**Summary of maximum gap near the Fermi level and maximum atomic spin moment in point defects in crystals that contain lithium**

For 12 point defects in crystals that contain lithium, maximum gap near the Fermi level and maximum atomic spin moment were calculated with LDA in GPAW and are tabulated below. The geometries come from an earlier r2SCAN relaxation.

```
crystal	crystal structure	defect	max. gap near the Fermi level (eV)	max. spin moment of an atom (μB)
LiAsF6	R-3	Si-doped, cell of 32 atoms	5.5	0.121
LiCl	rock salt	Zn-doped, cell of 54 atoms	3.5	0.418
LiSi2N3	Cmc2_1	H interstitial, cell of 37 atoms	3.4	0.081
Li2TaSbO6	R3	Mo-doped, cell of 40 atoms	2.4	0.642
Li7NbO6	R3	Nb interstitial, cell of 29 atoms	2.4	0.569
Li2TiO3	C2/c	Li-on-Ti antisite, cell of 36 atoms	2.3	0.361
LiTaO3	R3c	16.7% N	1.9	0.273
LiGe2N3	Cmc2_1	C-doped, cell of 36 atoms	1.8	0.236
LiC	Immm	far pair of B dopants, cell of 32 atoms	1.8	0.137
LiNbO3	R3c	Pt-doped, cell of 40 atoms	1.7	0.352
LiInTe2	I-42d	Li-on-In antisite, cell of 32 atoms	1.3	0.000
Li2In2SeS3	C2	8.33% P	1.1	0.272
```

The largest maximum gap near the Fermi level belongs to Si-doped LiAsF6 (5.5 eV), the smallest to Li2In2SeS3 with 8.33% P (1.1 eV). Sorting by the maximum atomic spin moment gives no clear trend in the maximum gap near the Fermi level.